In this example we computed the minimum direct gap, volume per atom and formation energy of 10 crystals that contain chlorine. Every calculation used r2SCAN+D3(BJ) and was run in GPAW.

| crystal | minimum direct gap (eV) | volume per atom (Å³) | formation energy (eV/atom) |
|---|---|---|---|
| LiCl (rock salt) | 7.456 | 16.280 | -2.1296 |
| ZnCd2Cl6 (P-3m1) | 4.346 | 23.290 | -1.3775 |
| CaMg2Cl6 (C2/m) | 5.733 | 23.713 | -2.3889 |
| MgZnCl4 (P-4m2) | 4.839 | 24.475 | -1.7501 |
| Mg3ICl5 (P31m) | 5.593 | 24.774 | -2.0794 |
| HfCl4 (P2/c) | 4.360 | 26.906 | -2.1628 |
| ZrCl4 (P2/c) | 3.983 | 27.055 | -2.1592 |
| K2SnI4BrCl (I4mm) | 0.740 | 37.619 | -1.3617 |
| Rb2SnI4BrCl (I4mm) | 0.671 | 38.922 | -1.4108 |
| Cs2SnI4BrCl (I4mm) | 0.650 | 40.999 | -1.4681 |

Next we compared the minimum direct gap with the volume per atom. Crystals with a larger minimum direct gap mostly had a smaller volume per atom, though not in every case. The trend breaks for Mg3ICl5 and ZnCd2Cl6. Although the minimum direct gap of Mg3ICl5 is larger (5.593 eV, compared with 4.346 eV for ZnCd2Cl6), the volume per atom of Mg3ICl5 is larger (24.774 Å³, compared with 23.290 Å³). It was also useful to average by group. For the 3 crystals that contain bromine, the mean volume per atom came to 39.180 Å³, compared with 23.785 Å³ for the remaining crystals.